Calculations with WC in FLEUR MaX-R8.1 supply the minimum direct gaps of the 12 crystals that contain zirconium gathered in the following table. The crystal structures had been relaxed with PBE before these calculations. As for the mean atomic mass, it follows from the formula and involves no calculation.

| crystal | minimum direct gap (eV) | mean atomic mass (u) |
|---|---|---|
| ZrSi3O8 (P2/m) | 1.268 | 25 |
| ZrSiO4 (Cmmm) | 1.342 | 31 |
| ZrTiGe2O6 (Fm-3m) | 1.595 | 38 |
| Sr2ZrTiO6 (I4/m) | 2.611 | 41 |
| Li2ZrTeO6 (R3) | 3.142 | 33 |
| Sr3Zr2O7 (I4/mmm) | 3.351 | 46 |
| Zr3Hf2O10 (R-3m) | 3.587 | 53 |
| ZrO2 (P2_1/c) | 3.624 | 41 |
| SrZrO3 (Imma) | 3.635 | 45 |
| ZrO2 (fluorite) | 3.651 | 41 |
| ZrHfO4 (P-4m2) | 4.287 | 56 |
| ZrHfO4 (I4_1/a) | 4.335 | 56 |

As a rule, the minimum direct gap tends to be larger where the mean atomic mass is higher. An exception appears with Sr3Zr2O7 and ZrO2 (fluorite). Although Sr3Zr2O7 has the higher mean atomic mass (46 u against 41 u), its minimum direct gap of 3.351 eV is smaller than the 3.651 eV of ZrO2 (fluorite). The minimum direct gap ranges from 1.268 eV for ZrSi3O8 to 4.335 eV for ZrHfO4 (I4_1/a).